### Calculated defect formation energy and maximum atomic spin moment for point defects in crystals that contain iron

The table below lists the calculated defect formation energy and maximum atomic spin moment of 11 point defects in crystals that contain iron. All values were obtained with PBE in VASP.

| crystal | crystal structure | defect | defect formation energy (eV) | max. spin moment of an atom (μB) |
|---|---|---|---|---|
| Fe2CoNiB4 | Pm | Co vacancy, cell of 31 atoms | 1.863 | 0.90 |
| FeNi4 | I4/m | Fe-on-Ni antisite, cell of 30 atoms | -0.112 | 2.79 |
| FePd | R-3m | Fe-on-Pd antisite, cell of 32 atoms | 0.243 | 2.94 |
| Fe6NiPt | Fm-3m | Fe-on-Pt antisite, cell of 32 atoms | 0.881 | 2.65 |
| AlFe2BiO6 | R3 | Li interstitial, cell of 41 atoms | -1.736 | 3.72 |
| FeNi6Os | C2/m | Ni vacancy (next to 2 Fe, 8 Ni and 2 Os), cell of 31 atoms | 1.547 | 2.98 |
| ScFeGe | P-62m | Fe vacancy, cell of 26 atoms | 0.933 | 2.04 |
| BaFe2S4 | I4/m | Fe interstitial, cell of 29 atoms | 0.829 | 2.66 |
| AlFe3 | Fm-3m | Al vacancy, cell of 31 atoms | 2.489 | 2.40 |
| CrFeO3 | R-3 | Cr-on-Fe antisite, cell of 40 atoms | -1.519 | 3.77 |
| Fe3CoNi8 | Cmmm | Ni vacancy (site 1 of 3), cell of 23 atoms | 1.754 | 2.91 |

Of all the entries, the Al vacancy in AlFe3 shows the highest defect formation energy and the Li interstitial in AlFe2BiO6 the lowest: 2.489 eV against -1.736 eV. Where the maximum atomic spin moment is larger, the defect formation energy is generally lower. The trend fails for the Ni vacancy in FeNi6Os against the Fe-on-Ni antisite in FeNi4: the Ni vacancy in FeNi6Os leads in maximum atomic spin moment (2.98 μB against 2.79 μB), but its defect formation energy is higher (1.547 eV against -0.112 eV). One more counterexample is found in the Ni vacancy in Fe3CoNi8 and the Fe-on-Pt antisite in Fe6NiPt. Even though the Ni vacancy in Fe3CoNi8 has the larger maximum atomic spin moment of the two (2.91 μB versus 2.65 μB), the defect formation energy of the Ni vacancy in Fe3CoNi8 is higher, at 1.754 eV compared with 0.881 eV. The defects considered here are neutral, and their energies refer to atoms exchanged with the pure elements.